## Table of gap between filled and empty levels and maximum shift of a host atom for point defects in crystals that contain carbon

Using tblite with GFN1-xTB, I obtained gap between filled and empty levels and maximum shift of a host atom for 8 point defects in crystals that contain carbon. These are listed in the table.

```
crystal  crystal structure                                                                                     defect  gap between filled and empty levels (eV)  max. shift of a host atom (Å)
GeSiC2                P3m1  Si-on-Ge antisite (site 1 of 2), −1% biaxial strain in the (0001) plane, cell of 32 atoms                                      2.23                          0.079
ZrSi5C6                 R3                                                  C vacancy (site 4 of 4), cell of 23 atoms                                      0.00                          0.157
Si3C5                P-43m                                                  C vacancy (next to 1 C), cell of 31 atoms                                      0.53                          0.218
C                 P6_3/mmc                                                           F interstitial, cell of 37 atoms                                      0.00                          0.219
Si4GeC5                R3m                                                 Si vacancy (site 3 of 4), cell of 39 atoms                                      0.10                          0.335
Si7SnC8                 Cm                                                  C vacancy (site 5 of 8), cell of 31 atoms                                      0.32                          0.416
GeC7                 P-43m                                         C vacancy (next to 3 C and 1 Ge), cell of 31 atoms                                      0.00                          0.817
Si4PbC5                I-4                                                          Si interstitial, cell of 31 atoms                                      0.42                          1.056
```

The largest value of maximum shift of a host atom in this set, 1.056 Å, is that of the Si interstitial in Si4PbC5. The smallest, 0.079 Å, is that of the Si-on-Ge antisite in GeSiC2. The gap between filled and empty levels and the maximum shift of a host atom do not appear to be related in any clear way here.